## Crystals that contain cadmium: minimum direct gaps

The table gives calculated minimum direct gaps for 12 crystals that contain cadmium. The calculations were done in CP2K at the PBE level. The geometries were relaxed first, using r2SCAN, and then kept fixed for these calculations. Only the mean atomic mass is not a calculated result here. It follows from the formula alone.

```
crystal               mean atomic mass (u)  minimum direct gap (eV)
Zn2CdHg3Se3S3 (P31m)                    98                     0.17
Cd3Te2S (Cm)                           104                     0.28
ZnCdSe2 (P3m1)                          84                     0.61
ZnCdTe2 (Cm)                           108                     0.83
Zn2CdSn3Se3S3 (P31m)                    78                     0.95
Cd4CCl4 (I4/mmm)                        67                     1.01
Mg2Cd4Se3S3 (P3m1)                      69                     1.06
CdSnO3 (R-3)                            56                     1.27
MgCd2S3 (Imm2)                          58                     1.70
MgCdSiGeO6 (R3)                         33                     2.78
YNbCd2O6 (Cc)                           50                     2.83
MgHfCdGeO6 (R3)                         48                     3.08
```

MgHfCdGeO6 comes out with the largest minimum direct gap in the table, 3.08 eV, while Zn2CdHg3Se3S3 has the smallest, 0.17 eV. Most of the time, the crystals whose mean atomic mass is higher are the ones whose minimum direct gap is smaller.

One case that goes against this is ZnCdTe2 compared with Zn2CdHg3Se3S3. With a mean atomic mass of 108 u against 98 u, ZnCdTe2 has the higher mean atomic mass, but its minimum direct gap of 0.83 eV is larger than the 0.17 eV of Zn2CdHg3Se3S3. On average, the minimum direct gap is 2.49 eV for the 4 crystals that contain oxygen and 0.83 eV for the rest.